This table holds maximum atomic spin moment, volume per atom and formation energy of 14 crystals of four elements. None of it is measured. I calculated everything with PBE+U in VASP. The mean atomic mass column comes straight from the formula.

| crystal | max. spin moment of an atom (μB) | mean atomic mass (u) | volume per atom (Å³) | formation energy (eV/atom) |
|---|---|---|---|---|
| K2Fe2Bi2O7 (P-3m1) | 4.18 | 55 | 20.49 | -1.72 |
| Cs4CdFe3F12 (R-3m) | 3.78 | 52 | 18.28 | -2.76 |
| Na2VCuF6 (P2_1/c) | 1.90 | 27 | 15.34 | -2.75 |
| KNa5NiO4 (Cc) | 1.72 | 25 | 14.53 | -1.34 |
| SrCa2Fe2O5 (Immm) | 3.68 | 36 | 13.77 | -2.51 |
| MnGa7Bi4O18 (P2) | 3.85 | 56 | 13.68 | -2.05 |
| SrCaCo4O8 (Imm2) | 2.85 | 35 | 13.68 | -1.87 |
| CrAgAs2O7 (C2) | 2.95 | 38 | 13.01 | -1.62 |
| Fe2NiBi3O9 (C2/m) | 4.21 | 63 | 12.60 | -1.52 |
| Ca3MnIrO6 (R-3c) | 4.50 | 42 | 12.59 | -2.52 |
| Ca3VRhO6 (R-3c) | 1.89 | 34 | 12.20 | -2.64 |
| Na2Mn3SnO8 (Cmc2_1) | 3.90 | 33 | 11.99 | -1.94 |
| Na2CoC2O6 (P-1) | 2.75 | 20 | 10.87 | -1.90 |
| Li4Ni3WO8 (R-3m) | 1.76 | 32 | 9.45 | -1.89 |

KNa5NiO4 has the highest formation energy in the table, -1.34 eV/atom. Cs4CdFe3F12 has the lowest, -2.76 eV/atom. In this table the volume per atom does not follow the formation energy in any clear way. Averaged over the 3 crystals that contain nickel, the formation energy is -1.58 eV/atom. For the others it is -2.21 eV/atom.